# Films with (010) faces, calculated minimum direct gap and ionisation energy

Minimum direct gap and ionisation energy were calculated for 7 films with (010) faces with r2SCAN in VASP and are collected below. Input structures: relaxed with PBEsol.

```
crystal        crystal structure   film  minimum direct gap (eV)  ionisation energy (eV)
HfTiO4(010)               P2_1/m  3.8 Å                    4.624                   7.939
PbF2(010)                   Pnma  3.9 Å                    5.161                   7.159
AlHO2(010)                  Pnma  7.1 Å                    4.608                   6.820
ZrHfO4(010)               P2_1/m  7.1 Å                    4.109                   6.085
CdAs(010)                   Pbca  7.8 Å                    0.941                   4.715
GeSnTe2(010)                  Cm  4.3 Å                    0.792                   4.479
YSc3InN5(010)               Imm2  9.2 Å                    1.183                   3.880
```

Crystals with a higher ionisation energy mostly have a larger minimum direct gap as well. HfTiO4(010) and PbF2(010) go against the trend. Ionisation energy: 7.939 eV and 7.159 eV. Minimum direct gap: 4.624 eV and 5.161 eV, so the minimum direct gap of HfTiO4(010) is smaller. The largest minimum direct gap belongs to PbF2(010) (5.161 eV) and the smallest to GeSnTe2(010) (0.792 eV).